**Calculated mean nearest-neighbour distance, density, formation energy and basal-plane lattice thermal conductivity at 300 K of crystals that contain selenium**

For 11 crystals that contain selenium, the mean nearest-neighbour distance, density, formation energy and basal-plane lattice thermal conductivity at 300 K were calculated with PET-OMat-S+D3(BJ), using UPET, and are collected in the table that follows.

```
crystal     structure  mean nearest-neighbour distance (Å)  density (g/cm³)  formation energy (eV/atom)  basal-plane lattice thermal conductivity at 300 K (W/(m K))
Cd2TeSe         I-42d                               2.7006             5.67                       -0.45                                                            4
Cd3TeSe2        I-4m2                               2.6880             5.63                       -0.48                                                            4
Zn2TeSe         I-42d                               2.5057             5.53                       -0.51                                                           10
WSe2           P6_3mc                               2.5353             9.46                       -0.55                                                           46
Zn2BeTeSe2       P3m1                               2.3637             5.27                       -0.56                                                           20
MgZn2Te2Se      I-4m2                               2.5855             4.88                       -0.58                                                            8
MgZn2TeSe2       P3m1                               2.5160             4.75                       -0.66                                                            6
Zn3BeSeS3         R3m                               2.2150             4.22                       -0.85                                                           17
MgZn3SeS3         R3m                               2.3669             3.92                       -0.96                                                           14
Mg3TeSe2        I-4m2                               2.6072             3.53                       -1.07                                                            8
BaSe3         P-42_1m                               2.6468             5.55                       -1.07                                                            1
```

In most cases, the crystals whose mean nearest-neighbour distance is larger are those whose basal-plane lattice thermal conductivity at 300 K is lower. One exception is WSe2. Its mean nearest-neighbour distance of 2.5353 Å exceeds the 2.3669 Å of MgZn3SeS3, while its basal-plane lattice thermal conductivity at 300 K, at 46 W/(m K), is higher than that of MgZn3SeS3, at 14 W/(m K). Of the crystals in the table, WSe2 has the highest basal-plane lattice thermal conductivity at 300 K, at 46 W/(m K), and BaSe3 the lowest, at 1 W/(m K).